# Poisson's ratio and Young's modulus of crystals that contain tellurium

The table lists the Poisson's ratio and Young's modulus of 9 crystals that contain tellurium. We calculate all values with LDA in SIESTA 5.4.2.

```
crystal     structure  Poisson's ratio  Young's modulus (GPa)
W2Te3Se          C2/m             0.19                    103
ZrTe2            Pa-3             0.37                     57
Pb4TeSe3        Pm-3m             0.27                     77
Cd2TeSe           R3m             0.38                     40
ZnCd3Te4        P-43m             0.36                     42
HgTe        rock salt             0.37                     66
Zn2TeS           P3m1             0.33                     67
Zn6TeS5          P31m             0.32                     81
Mg3CdTe3Se       Pmm2             0.36                     36
```

Crystals with a higher Poisson's ratio tend to have a lower Young's modulus. ZrTe2 does not follow this trend. Its Poisson's ratio is higher than that of Mg3CdTe3Se (0.37 against 0.36), but its Young's modulus is higher (57 GPa against 36 GPa).